# Computed elastic constant C11, elastic constant C44 and elastic constant C33 of crystals of three elements

This table gives calculated values of the elastic constant C11, elastic constant C44 and elastic constant C33 for 7 crystals of three elements. All values come from CHGNet 0.3.0+D3(BJ) calculations run in the chgnet package.

\begin{tabular}{lrrrr}
\hline
crystal & structure & C11 (GPa) & C44 (GPa) & C33 (GPa) \\
\hline
BiBrO & P4/nmm & 81.5 & 9.34 & 17.85 \\
BiIO & P4/nmm & 65.2 & 7.01 & 38.76 \\
Bi2Te2Se & R-3m & 43.2 & 0.22 & 50.78 \\
Hg2SeS & R3m & 68.5 & 7.13 & 67.41 \\
Mg2SeS & R3m & 48.6 & 3.84 & 71.07 \\
Al2SeS & P-3m1 & 92.7 & 9.98 & 86.51 \\
Zn2SeS & R3m & 107.0 & 12.55 & 121.43 \\
\hline
\end{tabular}

With 107.0 GPa, the elastic constant C11 of Zn2SeS is the highest in this table. The elastic constant C11 of Bi2Te2Se, 43.2 GPa, is the lowest. Sorting by elastic constant C44 gives exactly the same sequence of crystals as sorting by elastic constant C11.